**Calculated defect formation energy and density of states near the Fermi level of point defects in crystals that contain silicon**

Each row is one of 9 point defects in crystals that contain silicon. The columns give the defect formation energy and density of states near the Fermi level. These were calculated in GPAW 26.7.0 with PBEsol.

<table>
<tr><th>crystal</th><th>crystal structure</th><th>defect</th><th>defect formation energy (eV)</th><th>DOS within 0.4 eV of the Fermi level (states/eV per atom)</th></tr>
<tr><td>TiTaSi4</td><td>F222</td><td>Ti-on-Ta antisite, cell of 36 atoms</td><td>-0.356</td><td>0.27</td></tr>
<tr><td>TaSiC2</td><td>P6_3mc</td><td>Si-on-Ta antisite, cell of 32 atoms</td><td>-0.067</td><td>0.33</td></tr>
<tr><td>SiGe2C</td><td>P-4m2</td><td>Ge-on-Si antisite, cell of 32 atoms</td><td>0.102</td><td>0.10</td></tr>
<tr><td>NiPdSiGe</td><td>P2_1/m</td><td>Ge vacancy, cell of 31 atoms</td><td>1.704</td><td>0.34</td></tr>
<tr><td>Co3NiSi8</td><td>Pmmm</td><td>Si vacancy (next to 2 Co and 2 Ni), cell of 23 atoms</td><td>2.418</td><td>0.36</td></tr>
<tr><td>W3Si5Ge</td><td>Fmm2</td><td>Si vacancy (next to 1 Ge, 4 Si and 5 W), cell of 26 atoms</td><td>2.685</td><td>0.34</td></tr>
<tr><td>WMoSi4</td><td>C2/m</td><td>Si vacancy (next to 3 Mo, 5 Si and 2 W), cell of 35 atoms</td><td>2.982</td><td>0.30</td></tr>
<tr><td>W2Si3Ge</td><td>Pm</td><td>W vacancy (next to 1 Ge and 9 Si), cell of 23 atoms</td><td>3.020</td><td>0.14</td></tr>
<tr><td>TaSi2</td><td>P6_422</td><td>C interstitial, cell of 28 atoms</td><td>3.617</td><td>0.29</td></tr>
</table>

The largest value of the defect formation energy is 3.617 eV, for the C interstitial in TaSi2. The smallest is -0.356 eV, for the Ti-on-Ta antisite in TiTaSi4. No clear tendency connects the density of states near the Fermi level with the defect formation energy in these crystals. Among the crystals, 3 contain tungsten. On average, their defect formation energy is 2.896 eV. The remaining crystals average 1.236 eV.